# Calculated outward shift of the neighbours and defect formation energy of point defects in crystals that contain nitrogen

The table below lists outward shift of the neighbours and defect formation energy for 10 point defects in crystals that contain nitrogen, all calculated with SevenNet-l3i5 in SevenNet.

```json
[
  {"crystal": "SiGe5N8", "crystal structure": "Pm", "defect": "N vacancy (site 5 of 8), cell of 27 atoms", "mean outward shift of neighbours (Å)": -0.158, "defect formation energy (eV)": 1.94},
  {"crystal": "GaIn3N4", "crystal structure": "P3m1", "defect": "N vacancy (site 2 of 4), cell of 31 atoms", "mean outward shift of neighbours (Å)": -0.118, "defect formation energy (eV)": 1.76},
  {"crystal": "AlB4PN4", "crystal structure": "R3m", "defect": "P vacancy, cell of 39 atoms", "mean outward shift of neighbours (Å)": -0.104, "defect formation energy (eV)": 0.98},
  {"crystal": "GaAlN2", "crystal structure": "P3m1", "defect": "Ga-on-Al antisite (site 1 of 2), cell of 32 atoms", "mean outward shift of neighbours (Å)": 0.048, "defect formation energy (eV)": 1.88},
  {"crystal": "Ta2NbCN2", "crystal structure": "Pm", "defect": "Nb vacancy, cell of 35 atoms", "mean outward shift of neighbours (Å)": 0.070, "defect formation energy (eV)": 4.47},
  {"crystal": "YSc6AlN8", "crystal structure": "C2/m", "defect": "N vacancy (next to 5 Sc and 1 Y), cell of 31 atoms", "mean outward shift of neighbours (Å)": 0.122, "defect formation energy (eV)": 3.38},
  {"crystal": "Sc7AlN8", "crystal structure": "C2/m", "defect": "Sc vacancy (site 1 of 4), cell of 31 atoms", "mean outward shift of neighbours (Å)": 0.138, "defect formation energy (eV)": 8.08},
  {"crystal": "Sc4AlIn2N7", "crystal structure": "R3m", "defect": "In vacancy (site 2 of 2), cell of 41 atoms", "mean outward shift of neighbours (Å)": 0.144, "defect formation energy (eV)": 2.26},
  {"crystal": "AlGa2PN2", "crystal structure": "Cm", "defect": "P-on-Al antisite (3-fold site), cell of 24 atoms", "mean outward shift of neighbours (Å)": 0.167, "defect formation energy (eV)": 2.67},
  {"crystal": "ScAl2Ga3N6", "crystal structure": "P3m1", "defect": "Al vacancy (site 2 of 2), cell of 35 atoms", "mean outward shift of neighbours (Å)": 0.394, "defect formation energy (eV)": 8.74}
]
```

The outward shift of the neighbours and the defect formation energy mostly rise together in this table. Compared with the Nb vacancy in Ta2NbCN2, the In vacancy in Sc4AlIn2N7 has a larger outward shift of the neighbours, 0.144 Å against 0.070 Å. Even so, its defect formation energy of 2.26 eV is lower than that of the Nb vacancy in Ta2NbCN2, 4.47 eV. Another exception is formed by the P vacancy in AlB4PN4 and the N vacancy in SiGe5N8, since the P vacancy in AlB4PN4 combines the larger outward shift of the neighbours (-0.104 Å, versus -0.158 Å for the N vacancy in SiGe5N8) with a defect formation energy that is lower (0.98 eV, versus 1.94 eV). Each defect is neutral, and its energy assumes that atoms are exchanged with the pure elements.